For 14 point defects in crystals that contain nitrogen we list here the distance to the site's neighbours and density of states near the Fermi level, which were obtained from calculations with PBEsol, carried out in Quantum ESPRESSO.

| crystal | crystal structure | defect | mean distance to neighbours (Å) | DOS within 0.4 eV of the Fermi level (states/eV per atom) |
|---|---|---|---|---|
| CaN2 | I4/mmm | 25% C | 1.2265 | 0.352 |
| Ga2AsN | P3m1 | 16.7% O | 2.0937 | 0.146 |
| VMo3N4 | P-3m1 | Ti-doped, cell of 32 atoms | 2.1160 | 0.412 |
| HfMoN2 | P-6m2 | 11.1% V | 2.1271 | 0.542 |
| TiMoN2 | P-6 | 16.7% Hf | 2.1519 | 0.191 |
| NbMoN2 | Pmm2 | 25% C | 2.1926 | 0.250 |
| WN | WC type | Nb-doped, cell of 36 atoms | 2.1978 | 0.491 |
| TaNb3N4 | Fmm2 | 25% B | 2.2459 | 0.506 |
| HfTiN2 | P3m1 | 5.56% O | 2.2691 | 0.361 |
| Ta3Nb5N8 | P3m1 | 12.5% O | 2.2716 | 0.204 |
| Ti4CN3 | Pm-3m | S-doped, cell of 32 atoms | 2.2927 | 0.404 |
| HfNbCN | P3m1 | O-doped, cell of 36 atoms | 2.2937 | 0.221 |
| Hf2CN | R-3m | Zr-doped, cell of 28 atoms | 2.3005 | 0.220 |
| Ti2CN | R-3m | 25% Pb | 2.6228 | 0.186 |

In this table the density of states near the Fermi level does not follow the distance to the site's neighbours in any evident manner. Although the distance to the site's neighbours of Ga2AsN with 16.7% O (2.0937 Å) is close to that of HfMoN2 with 11.1% V (2.1271 Å), the two are clearly apart in density of states near the Fermi level, with 0.146 states/eV per atom against 0.542 states/eV per atom. The densities of states near the Fermi level range from 0.146 states/eV per atom for Ga2AsN with 16.7% O up to 0.542 states/eV per atom for HfMoN2 with 11.1% V.